The table below lists the minimum direct gap and mean nearest-neighbour distance of 8 films that contain carbon, all calculated with LDA in CP2K 2026.2.

```
crystal         crystal structure                   film  minimum direct gap (eV)  mean nearest-neighbour distance (Å)
RbC2N3(100)                     –  9 Å, N at the surface                     4.34                                1.477
RbPC2N2(100)                    –  9 Å, P at the surface                     2.94                                1.551
Si5SnC6(10-10)               P31m                  9.5 Å                     2.12                                1.832
Al2CS(11-20)                  R3m                  6.9 Å                     1.08                                1.967
Mg2C(111)            antifluorite                 12.5 Å                     0.97                                2.336
SiGePbC(11-20)               P3m1                  3.8 Å                     0.79                                1.983
Si3Ge2C(11-20)               P3m1                  3.6 Å                     0.74                                2.049
GeSn2C(11-20)                 R3m                  5.9 Å                     0.37                                2.157
```

The two ends of the range in minimum direct gap are marked by RbC2N3(100), with 4.34 eV, and by GeSn2C(11-20), with 0.37 eV. On the whole, the mean nearest-neighbour distance runs against the minimum direct gap, with crystals of larger minimum direct gap mostly showing a smaller mean nearest-neighbour distance. A counterexample is provided by Mg2C(111), whose minimum direct gap of 0.97 eV is larger than the 0.74 eV of Si3Ge2C(11-20), while its mean nearest-neighbour distance of 2.336 Å is larger than that of Si3Ge2C(11-20), which is 2.049 Å.